## Films that contain oxygen: maximum atomic spin moment and band gap

The table below lists the maximum atomic spin moment and band gap of 6 films that contain oxygen, as calculated with HSE06 in the unnamed code. The structural parameters on which these values rest were obtained in an earlier relaxation with r2SCAN.

| crystal | crystal structure | film | max. spin moment of an atom (μB) | band gap (eV) |
|---|---|---|---|---|
| CrAg2O2(10-10) | P-3m1 | 7.6 Å | 2.613 | 0.00 |
| VO2(110) | P4_2/mnm | 9.6 Å | 1.433 | 0.00 |
| NbNiO4(001) | P2/c | 7.5 Å | 0.950 | 1.74 |
| CrIn2TeO8(010) | Cmmm | 6.9 Å | 1.850 | 2.13 |
| Nb2Cu3O8(010) | P-1 | 4.8 Å | 0.751 | 3.34 |
| TaCrO4(110) | I4_1md | 4.6 Å | 2.385 | 3.63 |

Among the crystals listed, CrAg2O2(10-10) has the largest maximum atomic spin moment, at 2.613 μB, and Nb2Cu3O8(010) the smallest, at 0.751 μB. Within this table, the maximum atomic spin moment and the band gap show no clear relation to each other. A mean maximum atomic spin moment of 2.283 μB is found for the 3 entries that contain chromium, compared with 1.045 μB for the rest of the table.